Calculated bulk modulus, maximum zone-centre phonon frequency without LO shift and lattice parameter a of crystals with the cubic perovskite structure

For 10 crystals with the cubic perovskite structure, the bulk modulus, maximum zone-centre phonon frequency without LO shift and lattice parameter a were calculated with LDA in Quantum ESPRESSO, and the results are collected in the table.

```
crystal,bulk modulus (GPa),"max. phonon at Γ, no LO shift (cm⁻¹)",a (Å)
CaTiO3,207.0,619.51,3.801
KTaO3,220.6,564.44,3.955
SrTiO3,203.0,560.33,3.851
BaZrO3,175.4,523.61,4.154
TiSnO3,206.3,521.26,3.864
PbTiO3,207.3,507.87,3.882
RbAgF3,82.0,482.25,4.261
CaTlCl3,35.1,331.39,5.174
RbCaCl3,32.3,313.61,5.215
CsCaCl3,32.9,300.82,5.244
```

The maximum zone-centre phonon frequency without LO shift generally follows the bulk modulus. A higher bulk modulus usually comes with a higher maximum zone-centre phonon frequency without LO shift, though not in every case. One counterexample is PbTiO3, whose bulk modulus of 207.3 GPa is higher than that of SrTiO3 (203.0 GPa), although its maximum zone-centre phonon frequency without LO shift, 507.87 cm⁻¹, is lower than the 560.33 cm⁻¹ of SrTiO3. The bulk modulus ranges from 32.3 GPa for RbCaCl3 to 220.6 GPa for KTaO3. Grouping the table shows a mean bulk modulus of 203.3 GPa among the 6 crystals that contain oxygen and of 45.6 GPa among the remainder.